# Calculated Debye temperature, linear thermal expansion coefficient at 300 K and maximum zone-centre phonon frequency without LO shift for crystals that contain indium

Calculated data: Debye temperature, linear thermal expansion coefficient at 300 K and maximum zone-centre phonon frequency without LO shift of 8 crystals that contain indium. Method: PBEsol. Program: VASP.

```
crystal    structure  elastic Debye temperature (K)  linear thermal expansion at 300 K (×10⁻⁶/K)  max. phonon at Γ, no LO shift (cm⁻¹)
InAlN2            Cm                            537                                            3                                   699
InBPN           P3m1                            533                                            4                                   928
Al2InAs3        Imm2                            319                                            4                                   351
InF3            R-3c                            274                                           27                                   582
Cs2NaInF6      Fm-3m                            263                                           31                                   472
GaIn2As3       I-4m2                            261                                            6                                   238
YInAg2       Heusler                            224                                           16                                   164
In4Sb3As       P-43m                            197                                            5                                   192
```

- The maximum zone-centre phonon frequency without LO shift of InBPN is 928 cm⁻¹, the highest here. The maximum zone-centre phonon frequency without LO shift of YInAg2 is 164 cm⁻¹, the lowest here.
- A higher maximum zone-centre phonon frequency without LO shift mostly goes with a higher Debye temperature in this table.
- InBPN goes against this: its maximum zone-centre phonon frequency without LO shift is higher than that of InAlN2 (928 cm⁻¹ against 699 cm⁻¹), yet its Debye temperature is lower (533 K against 537 K).
- Mean maximum zone-centre phonon frequency without LO shift: 260 cm⁻¹ for the 3 crystals that contain arsenic, 569 cm⁻¹ for the rest.